# Computed Debye temperature, volume per atom and shear modulus across crystals that contain calcium

Runs with MACE-MPA-0 in MACE 0.3.16 give the Debye temperature, volume per atom and shear modulus of 13 crystals that contain calcium shown below. Calculations like these leave open whether each crystal can actually be made. Some are purely hypothetical.

```
crystal      structure  elastic Debye temperature (K)  volume per atom (Å³)  shear modulus (GPa)
SrCaSn2O6       P4/mmm                         531.57                  13.7                82.60
CaMg2WO6        P2_1/c                         517.77                  12.0                65.30
BaCaHf2O6         Pmm2                         430.61                  14.4                72.28
Ca2TaBiO6         C2/m                         385.67                  14.4                51.62
CaNi3C           Pm-3m                         373.91                  12.4                40.62
Ca6SiBiN2        Fm-3m                         351.70                  23.7                33.37
CaGe2        CdI2 type                         290.32                  23.3                27.55
CaZnO2            Cmmm                         276.75                  15.7                15.31
SrCaSb          I4/mmm                         243.00                  34.8                23.01
CaHfPd4P4         C2/m                         223.10                  16.3                22.04
Ba3CaRu2S9       P-3m1                         211.60                  24.4                14.22
Ba2Ca2BiSbS       I4mm                         204.47                  36.6                19.74
Ca2AlAgTe4       I-42m                         132.16                  38.3                 6.86
```

- The shear modulus ranges from 6.86 GPa for Ca2AlAgTe4 to 82.60 GPa for SrCaSn2O6.
- Crystals with a higher Debye temperature tend to have a higher shear modulus as well.
- Compare CaZnO2 with CaHfPd4P4: the Debye temperature of CaZnO2 is higher at 276.75 K (against 223.10 K), but its shear modulus of 15.31 GPa is lower than the 22.04 GPa of CaHfPd4P4.
- Of the crystals listed, 5 contain oxygen. Their mean shear modulus is 57.42 GPa, that of the others 23.43 GPa.